Bulk modulus and volume per atom calculated for crystals that contain arsenic

Here we turn to 12 crystals that contain arsenic, whose bulk modulus and volume per atom were calculated with PBEsol. All calculations were made in VASP, and the table below sets out the results.

```
crystal	structure	bulk modulus (GPa)	volume per atom (Å³)
Ba4As2O	I4/mmm	43.0	32.49
In4SbAs2P	P3m1	53.2	29.04
LiBeAs	P4/nmm	56.5	14.17
Ga4SbAs3	Amm2	63.7	24.15
MgCdSi2As4	I-4	65.2	23.55
Al4GaInAs6	C222	68.8	23.67
Al3GaIn2As3P3	Cm	72.2	23.18
AlGa2AsN2	P3m1	111.3	14.29
PdAsSe	P2_13	114.9	18.73
VAs	NiAs type	158.1	14.65
CoAsS	P2_13	159.4	13.85
BAsC2	Pmm2	229.6	9.17
```

- Of all the crystals in the table, BAsC2 has the highest bulk modulus, 229.6 GPa, and Ba4As2O the lowest, 43.0 GPa.
- A higher bulk modulus mostly goes together with a smaller volume per atom in this table, although some crystals depart from this.
- Exceptions exist, and Al3GaIn2As3P3 and LiBeAs provide one. Although Al3GaIn2As3P3 has the higher bulk modulus of the two, 72.2 GPa against 56.5 GPa, its volume per atom of 23.18 Å³ is larger than that of LiBeAs, 14.17 Å³.